Table of shear modulus, minimum optical phonon frequency and mean nearest-neighbour distance for crystals of space group P2/m

The shear modulus, minimum optical phonon frequency and mean nearest-neighbour distance in the following table are calculated values. They were obtained with PET-OMAD-S in UPET 0.3.1 for 16 crystals of space group P2/m.

\begin{tabular}{lrrr}
\hline
crystal & shear modulus (GPa) & min. optical phonon at Γ (cm⁻¹) & mean nearest-neighbour distance (Å) \\
\hline
Sn3TeSe2 & 21.94 & -44.26 & 3.0067 \\
Au3PtSn4 & 28.42 & 41.23 & 2.7567 \\
Ag3PtSn4 & 20.94 & 38.93 & 2.7497 \\
TaW3 & 98.44 & 133.68 & 2.7477 \\
Sc4Sb2AsP & 43.77 & 84.37 & 2.7204 \\
NbW3Si8 & 153.82 & 135.58 & 2.6126 \\
Cu3PtSn4 & 35.90 & 49.25 & 2.6077 \\
Ti2SiGe & 40.04 & 127.02 & 2.6031 \\
VW3Si8 & 161.62 & 135.52 & 2.5582 \\
Ti4Sb2AsP & 49.94 & 62.12 & 2.5267 \\
GaCu7 & 43.85 & 71.85 & 2.5194 \\
Li2ScTaS4 & 42.22 & 119.29 & 2.5144 \\
ZrTa5C6 & 157.78 & 94.42 & 2.2211 \\
BaMg2N2 & 41.71 & 91.28 & 2.1915 \\
TiTa2VC4 & 166.21 & 108.16 & 2.1476 \\
Ti2NbWO8 & 91.17 & 89.34 & 1.9687 \\
\hline
\end{tabular}

Crystals with a higher shear modulus tend to have a higher minimum optical phonon frequency as well. Ti4Sb2AsP and Ti2SiGe go against this tendency. The shear modulus is 49.94 GPa for Ti4Sb2AsP and 40.04 GPa for Ti2SiGe, so it is higher for Ti4Sb2AsP, but the minimum optical phonon frequency of Ti4Sb2AsP is lower: 62.12 cm⁻¹ compared with 127.02 cm⁻¹. Of all crystals in the table, NbW3Si8 has the highest minimum optical phonon frequency (135.58 cm⁻¹), and Sn3TeSe2 has the lowest minimum optical phonon frequency (−44.26 cm⁻¹). The series Cu3PtSn4 49.25 cm⁻¹, Ag3PtSn4 38.93 cm⁻¹, Au3PtSn4 41.23 cm⁻¹ replaces one element by the next one down its group, yet the minimum optical phonon frequency goes up at some steps and down at others. If you split the table into the 4 crystals that contain tin and the rest, the mean minimum optical phonon frequency is 21.29 cm⁻¹ for the first group and 104.39 cm⁻¹ for the second. Frequencies listed with a minus sign are imaginary frequencies. When one appears, the structure is not stable in the form given here.